**Change in volume per atom, maximum gap near the Fermi level and substitution energy of silicon-doped crystals that contain nitrogen**

Each row gives one of 10 silicon-doped crystals that contain nitrogen, with the change in volume per atom, maximum gap near the Fermi level and substitution energy calculated with PBEsol in VASP 6.6.1.

| crystal | crystal structure | defect | change in volume (%) | max. gap near the Fermi level (eV) | substitution energy (eV) |
|---|---|---|---|---|---|
| Al5GaN6 | P31m | Si-doped, cell of 36 atoms | 4.8 | 1.381 | 7.7 |
| YSc3AlN5 | Cm | Si-doped, cell of 30 atoms | 4.7 | 0.316 | 7.0 |
| BN | Cmc2_1 | Si-doped, +1% biaxial strain in the (11-20) plane, cell of 32 atoms | 2.8 | 2.769 | 11.1 |
| HfPN3 | Amm2 | Si-doped, cell of 30 atoms | 1.0 | 1.000 | -0.3 |
| AlN | rock salt | Si-doped, cell of 54 atoms | 0.6 | 3.876 | 4.2 |
| GaAlN2 | Pmc2_1 | Si-doped, cell of 32 atoms | 0.1 | 2.985 | 0.7 |
| AlGa2N3 | I-4m2 | Si-doped, cell of 30 atoms | 0.0 | 2.362 | 1.9 |
| AlGa5PN5 | R3 | Si-doped, cell of 24 atoms | -0.1 | 1.378 | 0.3 |
| Ga5InN6 | P3m1 | Si-doped, cell of 36 atoms | -0.3 | 0.371 | -0.3 |
| Y2ScInN4 | R3m | Si-doped, cell of 32 atoms | -0.9 | 0.634 | -0.5 |

A higher substitution energy mostly goes with a larger change in volume per atom. Si-doped AlGa2N3 has a higher substitution energy than Si-doped HfPN3 (1.9 eV against -0.3 eV). Its change in volume per atom, at 0.0 %, is nevertheless smaller than the 1.0 % of Si-doped HfPN3. Of the crystals listed, Si-doped Al5GaN6 has the largest change in volume per atom, at 4.8 %, and Si-doped Y2ScInN4 the smallest, at -0.9 %. Energies are for neutral defects and refer to the pure elements as the source and sink of atoms.